Listed below are 10 sheets that contain tellurium together with their electron affinity and ionisation energy. The values come from r2SCAN+D3(BJ) calculations performed in GPAW. The geometries were taken from an earlier relaxation performed with PBE+D3(BJ).

| crystal | form | electron affinity (eV) | ionisation energy (eV) |
|---|---|---|---|
| Sb2Te2Se | single layer | 4.1 | 5.0 |
| Bi2Te3 | 2 layers | 4.3 | 5.1 |
| BiSbTeSe2 | turned 180°, Se over Sb | 4.6 | 5.4 |
| Bi2TeSe2 | 3 layers | 4.7 | 5.6 |
| Ga2TeSe | 4 layers | 3.9 | 5.0 |
| InCuTe2 | single layer | 3.7 | 4.8 |
| GaTe | 3 layers | 4.1 | 4.9 |
| Sb2TeSe2 | single layer | 4.5 | 5.6 |
| InTe | 3 layers | 4.2 | 5.1 |
| InSbTe2Se | single layer | 4.9 | 5.6 |

Of the crystals in the table, 6 contain selenium. Their mean ionisation energy is 5.4 eV, while that of the rest is 5.0 eV. Crystals with a higher ionisation energy tend to have a larger electron affinity as well, although the trend is not without exceptions. One departure concerns Ga2TeSe and GaTe. The ionisation energy is 5.0 eV for Ga2TeSe and 4.9 eV for GaTe, while the electron affinity is 3.9 eV and 4.1 eV respectively, so the electron affinity of Ga2TeSe is smaller despite the higher ionisation energy.